Listed in this table are 17 films with (10-10) faces that contain nitrogen, together with their electron affinity, minimum direct gap, ionisation energy and mean nearest-neighbour distance. All values were calculated with PBEsol using the unnamed plane-wave code.

\begin{tabular}{lrrrrrr}
\hline
crystal & crystal structure & film & electron affinity (eV) & minimum direct gap (eV) & ionisation energy (eV) & mean nearest-neighbour distance (Å) \\
\hline
ScGaN2(10-10) & R-3m & 3.6 Å & 3.483 & 1.36 & 4.48 & 1.9726 \\
In6PN5(10-10) & P31m & 10.9 Å & 4.624 & 0.50 & 5.04 & 2.1477 \\
Al5GaN6(10-10) & P31m & 4.7 Å & 3.499 & 1.96 & 5.46 & 1.8294 \\
Sc2InN3(10-10) & P-3m1 & 11.2 Å & 3.408 & 0.40 & 3.74 & 2.1182 \\
ScInN2(10-10) & R-3m & 3.8 Å & 4.004 & 0.44 & 4.44 & 2.1229 \\
Al3GaB2N6(10-10) & – & 9 Å, B at the surface & 3.032 & 3.22 & 6.25 & 1.7023 \\
Ga4InN5(10-10) & – & 14 Å, In at the surface & 4.257 & 0.55 & 4.81 & 1.9433 \\
AlN(10-10) & wurtzite & 13.5 Å & 2.971 & 2.85 & 5.72 & 1.8501 \\
InN(10-10) & wurtzite & 9.2 Å & 4.837 & 0.34 & 5.18 & 2.0931 \\
AlGa4N5(10-10) & – & 14 Å, Al at the surface & 3.759 & 1.82 & 5.50 & 1.8891 \\
Ga4BN5(10-10) & – & 14 Å, B at the surface & 4.040 & 1.88 & 5.92 & 1.8112 \\
GaN(10-10) & wurtzite & 13.8 Å & 4.134 & 1.62 & 5.76 & 1.9023 \\
GaIn5N6(10-10) & P31m & 5.2 Å & 4.792 & 0.32 & 5.11 & 2.0343 \\
AlGa3In2N6(10-10) & P31m & 4.9 Å & 4.449 & 0.74 & 5.18 & 1.9105 \\
Sc2Al3GaN6(10-10) & – & 9 Å, Sc at the surface & 1.732 & 2.16 & 3.86 & 1.9201 \\
Mg3N2(10-10) & P6\_3/mmc & 9.0 Å & 3.088 & 0.32 & 3.41 & 2.0482 \\
Al4As3N(10-10) & – & 14 Å, N at the surface & 3.925 & 0.91 & 4.84 & 2.2521 \\
\hline
\end{tabular}

In general, a larger mean nearest-neighbour distance is accompanied by a smaller minimum direct gap, though the relation is not strict. An exception is found in Al4As3N(10-10) and GaIn5N6(10-10). The mean nearest-neighbour distance of Al4As3N(10-10) is larger (2.2521 Å against 2.0343 Å), but its minimum direct gap, at 0.91 eV, is larger than that of GaIn5N6(10-10), at 0.32 eV. The values of mean nearest-neighbour distance lie between 1.7023 Å, found for Al3GaB2N6(10-10), and 2.2521 Å, found for Al4As3N(10-10). Although the mean nearest-neighbour distance of AlGa3In2N6(10-10) (1.9105 Å) is close to that of Sc2Al3GaN6(10-10) (1.9201 Å), their minimum direct gaps differ markedly: 0.74 eV against 2.16 eV.